To get a feel for how such data can be read, we start from a table of 7 point defects in crystals that contain nitrogen. Their defect formation energy, maximum shift of a host atom and outward shift of the neighbours were calculated with PET-OMat-S in UPET.

\begin{tabular}{lrrrrr}
\hline
crystal & crystal structure & defect & defect formation energy (eV) & max. shift of a host atom (Å) & mean outward shift of neighbours (Å) \\
\hline
Si5GeN8 & Pm & Si-on-N antisite (site 8 of 8), cell of 28 atoms & 8.18 & 0.391 & 0.23 \\
Ca2ZnN2 & I4/mmm & Zn vacancy, cell of 24 atoms & 3.57 & 0.208 & 0.21 \\
YScN2 & P3m1 & N vacancy (site 1 of 6), cell of 35 atoms & 3.12 & 0.148 & 0.11 \\
HfN & rock salt & Hf vacancy, cell of 31 atoms & 2.01 & 0.054 & 0.05 \\
CrMo3N4 & P-3m1 & Cr vacancy, cell of 31 atoms & -0.15 & 0.083 & 0.04 \\
TiN & I4/mmm & N vacancy, +3.6\% biaxial strain in the (001) plane, cell of 31 atoms & -0.81 & 0.126 & 0.10 \\
Ti4NbN5 & R-3m & Ti-on-Nb antisite, cell of 40 atoms & -1.59 & 0.068 & -0.07 \\
\hline
\end{tabular}

Of all the crystals listed, the Si-on-N antisite in Si5GeN8 has the highest defect formation energy (8.18 eV) and the Ti-on-Nb antisite in Ti4NbN5 the lowest (-1.59 eV). As a rule of thumb for this table, a larger outward shift of the neighbours mostly comes with a higher defect formation energy, even if not every pair of crystals follows it. The comparison of the N vacancy in TiN with the Hf vacancy in HfN goes against the trend. Although the N vacancy in TiN has the larger outward shift of the neighbours of the two, 0.10 Å rather than 0.05 Å, its defect formation energy is lower: -0.81 eV against 2.01 eV. All defects here are neutral, and their energies refer to atoms exchanged with the pure elements.